For 10 elemental crystals, we calculated the Poisson's ratio, shear modulus, transverse speed of sound and volume per atom with MACE-MPA-0 as implemented in MACE 0.3.16.

| crystal | Poisson's ratio | shear modulus (GPa) | transverse speed of sound (km/s) | volume per atom (Å³) |
|---|---|---|---|---|
| C (Ia-3) | 0.03 | 523.36 | 12.0 | 5.49 |
| C (R-3) | 0.10 | 453.72 | 11.2 | 5.51 |
| C (P4_32_12) | 0.12 | 445.89 | 11.1 | 5.48 |
| Fe (bcc) | 0.29 | 98.90 | 3.6 | 11.90 |
| Ni (fcc) | 0.31 | 94.92 | 3.3 | 10.92 |
| Ta (bcc) | 0.42 | 34.27 | 1.4 | 18.27 |
| V (bcc) | 0.45 | 20.28 | 1.8 | 13.22 |
| Mg (hcp) | 0.29 | 18.80 | 3.3 | 22.76 |
| Li (hcp) | 0.33 | 5.71 | 3.1 | 19.96 |
| Li (R-3m) | 0.35 | 4.92 | 2.9 | 19.97 |

The transverse speed of sound mostly decreases as the Poisson's ratio increases, so a higher Poisson's ratio usually means a lower transverse speed of sound. V and Ta run against this tendency. V has the higher Poisson's ratio of the two (0.45 against 0.42), yet its transverse speed of sound is higher (1.8 km/s against 1.4 km/s). Separating the 3 crystals that contain carbon from the rest gives mean transverse speed of sound values of 11.4 km/s and 2.8 km/s, respectively.